All values in the table were calculated with PET-OMAD-S using UPET. They cover the density and minimum optical phonon frequency of 12 crystals of four elements.

| crystal | density (g/cm³) | min. optical phonon at Γ (cm⁻¹) |
|---|---|---|
| Al2GaInN4 (P3m1) | 5.1 | 82.6 |
| Ga3InSbP3 (Pmm2) | 4.8 | 48.6 |
| KLiHgTe2 (I-4m2) | 5.6 | 47.4 |
| Mg2BeAsP (P3m1) | 3.1 | 112.5 |
| InB2PN2 (Imm2) | 3.3 | 40.8 |
| GaIn2Sb2As (Imm2) | 5.6 | 37.1 |
| Cs2AgSbCl6 (Fm-3m) | 4.0 | 20.9 |
| Al2Ga3Sb3P2 (R3m) | 4.6 | 33.4 |
| BaScIr6Si4 (P6/mmm) | 12.3 | -82.5 |
| ZrTaWSi6 (P2) | 7.9 | 119.8 |
| Al3In3Sb5N (Pm) | 5.3 | -206.6 |
| Al2B2PN3 (Amm2) | 3.1 | 55.9 |

Splitting the table into the 5 crystals that contain phosphorus and the rest gives mean densities of 3.8 g/cm³ and 6.5 g/cm³. Minimum optical phonon frequency and density show no consistent trend with respect to each other here.

Phonon frequencies listed as negative are imaginary. Where they occur, the structure is not stable as given.